**Results for crystals that contain oxygen: effective electron mass and Debye temperature**

We calculate the effective electron mass and Debye temperature of 9 crystals that contain oxygen with r2SCAN+rVV10, using the unnamed code, and collect the values in the table below.

```json
[
  {"crystal": "ScAlO3 (R3c)", "electron mass (mₑ)": 3.183, "elastic Debye temperature (K)": 806.9},
  {"crystal": "Sr2HfGeO6 (Fm-3m)", "electron mass (mₑ)": 0.872, "elastic Debye temperature (K)": 581.3},
  {"crystal": "Y2ScAlO6 (P-6m2)", "electron mass (mₑ)": 0.877, "elastic Debye temperature (K)": 597.8},
  {"crystal": "MgPbO3 (R3c)", "electron mass (mₑ)": 0.290, "elastic Debye temperature (K)": 447.9},
  {"crystal": "YSc2AlO6 (R3)", "electron mass (mₑ)": 1.695, "elastic Debye temperature (K)": 647.9},
  {"crystal": "Ca4SnPbO8 (P2/m)", "electron mass (mₑ)": 0.437, "elastic Debye temperature (K)": 486.0},
  {"crystal": "SrBiSbO6 (P312)", "electron mass (mₑ)": 0.456, "elastic Debye temperature (K)": 357.3},
  {"crystal": "Be3HgO4 (I-42m)", "electron mass (mₑ)": 0.325, "elastic Debye temperature (K)": 553.7},
  {"crystal": "Lu2Hf2O7 (Fd-3m)", "electron mass (mₑ)": 0.542, "elastic Debye temperature (K)": 463.6}
]
```

The Debye temperature ranges from 357.3 K for SrBiSbO6 to 806.9 K for ScAlO3. The table shows a general tendency for the Debye temperature to increase along with the effective electron mass, although not in every case. The tendency does not hold for SrBiSbO6 and Be3HgO4. With 0.456 mₑ against 0.325 mₑ, SrBiSbO6 has the larger effective electron mass, yet its Debye temperature is lower: 357.3 K against 553.7 K. For the crystals that contain scandium, 3 in number, the mean Debye temperature is 684.2 K, while the remaining crystals average 481.6 K. Not every crystal here is known to exist outside of calculations, and this kind of calculation cannot settle whether it can be made.